I calculated the mean nearest-neighbour distance and formation energy of 9 crystals of 5 elements with PBEsol in VASP. The results are in the table. For completeness: the mean atomic mass is derived from the formula alone. The calculations do not establish that all of these crystals can be made. A few of them exist only on paper.

```
crystal         structure  mean atomic mass (u)  mean nearest-neighbour distance (Å)  formation energy (eV/atom)
HgSn2PbTe3Se         Amm2                138.37                                 2.88                     -0.2673
Sr3Al6InCd2Sb3       P31m                 75.31                                 2.81                     -0.1584
Zn2Pb2SbAsP2           P1                100.47                                 2.47                      0.0540
Zn2Cd2Hg2Se3S3         Pc                 90.82                                 2.46                     -0.4709
ZnCu2GeTeSe3           P1                 78.70                                 2.41                     -0.2819
ZnCu2SnSeS3            C2                 60.79                                 2.31                     -0.4545
BaCaHfSnO6          F-43m                 57.06                                 2.22                     -2.8502
Ba4ZrHf2TiO12      P4/mmm                 61.87                                 2.20                     -3.4269
NaLiTaNbO6             R3                 39.98                                 1.98                     -2.6652
```

In most cases, the crystal with the larger mean nearest-neighbour distance also has the higher formation energy. Not every pair follows the tendency. HgSn2PbTe3Se has a larger mean nearest-neighbour distance than Zn2Pb2SbAsP2 (2.88 Å against 2.47 Å), yet its formation energy of -0.2673 eV/atom is lower than the 0.0540 eV/atom of Zn2Pb2SbAsP2. The formation energy ranges from -3.4269 eV/atom for Ba4ZrHf2TiO12 to 0.0540 eV/atom for Zn2Pb2SbAsP2. Of the crystals, 3 contain oxygen. Their mean formation energy is -2.9808 eV/atom, that of the others -0.2632 eV/atom.